Densities of states near the Fermi level for a set of crystals of space group Pm

For 8 crystals of space group Pm, the table gives the densities of states near the Fermi level as obtained from revPBE calculations carried out with GPAW. The geometries entering these calculations come from an earlier relaxation with PBEsol. Unlike the other columns, the mean atomic mass needs no calculation. It is fixed by the formula alone. A calculation of this kind does not establish that a crystal can be made, and some of the crystals considered here exist only on paper.

\begin{tabular}{lrr}
\hline
crystal & DOS within 0.2 eV of the Fermi level (states/eV per atom) & mean atomic mass (u) \\
\hline
TiAl4CoNi2 & 0.57 & 41.5 \\
Nb3NiSi4 & 0.50 & 56.2 \\
Ti3NiSi4 & 0.48 & 39.3 \\
ZrNi3Si3Ge & 0.38 & 53.0 \\
Ag2PdSn & 0.36 & 110.2 \\
ZrTiSiGe & 0.28 & 60.0 \\
Pd3Pt2IrSi3 & 0.25 & 109.5 \\
NiPd3Pt2Si3 & 0.21 & 94.7 \\
\hline
\end{tabular}

There is a general tendency in the table for the mean atomic mass to be lower when the density of states near the Fermi level is higher. An exception is found in Ag2PdSn and NiPd3Pt2Si3, where the crystal with the higher density of states near the Fermi level, Ag2PdSn (0.36 states/eV per atom against 0.21 states/eV per atom), has the higher mean atomic mass, 110.2 u against 94.7 u. The density of states near the Fermi level ranges from 0.21 states/eV per atom for NiPd3Pt2Si3 to 0.57 states/eV per atom for TiAl4CoNi2.